Calculated elastic constant C11, elastic constant C12, volume per atom and maximum zone-centre phonon frequency without LO shift of crystals of four elements

Calculations with SevenNet-0+D3(BJ) in SevenNet 0.13.0 gave the elastic constant C11, elastic constant C12, volume per atom and maximum zone-centre phonon frequency without LO shift shown here for 6 crystals of four elements.

| crystal | C11 (GPa) | C12 (GPa) | volume per atom (Å³) | max. phonon at Γ, no LO shift (cm⁻¹) |
|---|---|---|---|---|
| K2CaH2I2 (P4/mmm) | 33 | 15 | 31.44 | 1034.21 |
| SrLi3AlTe4 (P-43m) | 44 | 18 | 30.27 | 368.74 |
| ScSb3Te3Se3 (R3m) | 60 | 31 | 28.07 | 222.25 |
| KLiNb2O6 (R3) | 135 | 41 | 12.63 | 884.30 |
| Cd4SiSnO8 (F-43m) | 188 | 110 | 13.06 | 748.65 |
| La2LuAlO6 (R-3) | 269 | 132 | 12.66 | 700.56 |

The largest volume per atom in the table belongs to K2CaH2I2 (31.44 Å³), the smallest volume per atom to KLiNb2O6 (12.63 Å³). Where the volume per atom is larger, the elastic constant C12 is mostly lower. An exception is Cd4SiSnO8: its volume per atom is larger than that of KLiNb2O6 (13.06 Å³ against 12.63 Å³), but its elastic constant C12 is higher (110 GPa against 41 GPa). Among the 3 crystals that contain oxygen, the volume per atom averages 12.78 Å³. The other crystals average 29.93 Å³. Although KLiNb2O6 and La2LuAlO6 are close in volume per atom, at 12.63 Å³ and 12.66 Å³, they differ clearly in elastic constant C12, at 41 GPa and 132 GPa.